### Results for crystals that contain indium: refractive index and band gap

For 6 crystals that contain indium, we calculated the refractive index and band gap with HLE16, using VASP. The results are collected in the table. Before these calculations, the structures had been relaxed with another method, r2SCAN. Unlike the other columns, the mean atomic mass comes straight from the formula and not from the calculations.

```
crystal             long-wavelength refractive index  band gap (eV)  mean atomic mass (u)
Al2Ga3InN6 (P-4m2)                              2.23          2.206                  38.5
AlIn3O6 (R3)                                    1.93          2.736                  46.7
ScIn3O6 (R3)                                    2.01          3.202                  48.5
GaIn3O6 (R3)                                    1.98          2.366                  51.0
YIn3O6 (R3)                                     1.95          3.004                  52.9
In2O3 (R-3c)                                    1.98          2.182                  55.5
```

The largest band gap in the table belongs to ScIn3O6 and the smallest band gap to In2O3. No clear connection between the refractive index and the band gap can be seen in this table.